## Crystals that contain hydrogen and their calculated volume per atom and maximum zone-centre phonon frequency without LO shift

For 9 crystals that contain hydrogen, the volume per atom and maximum zone-centre phonon frequency without LO shift were calculated with r2SCAN+D3(BJ) using the unnamed plane-wave code, and the results are collected in the table below.

| crystal | structure | volume per atom (Å³) | max. phonon at Γ, no LO shift (cm⁻¹) |
|---|---|---|---|
| H3C4N | P-1 | 9.7 | 3301.98 |
| H3C4S | P2_1/c | 11.4 | 3245.63 |
| H11C19 | P2_1/c | 10.2 | 3209.85 |
| H6C14SN2OF2 | P-1 | 11.0 | 3208.89 |
| HC5SIO | P2_1/c | 16.2 | 3200.40 |
| H9C14I | Pnma | 11.1 | 3194.83 |
| HgH3CSO3 | C2/c | 12.3 | 3178.09 |
| CaHBr | P4/nmm | 19.3 | 1049.38 |
| Au5HBr4 | I4/mmm | 26.8 | 170.21 |

The maximum zone-centre phonon frequency without LO shift and the volume per atom tend to move in opposite directions: crystals with a higher maximum zone-centre phonon frequency without LO shift mostly show a smaller volume per atom. Compared with H6C14SN2OF2, H3C4S has the higher maximum zone-centre phonon frequency without LO shift (3245.63 cm⁻¹ against 3208.89 cm⁻¹) and nevertheless the larger volume per atom (11.4 Å³ against 11.0 Å³), contrary to the tendency. The volume per atom ranges from 9.7 Å³ for H3C4N to 26.8 Å³ for Au5HBr4.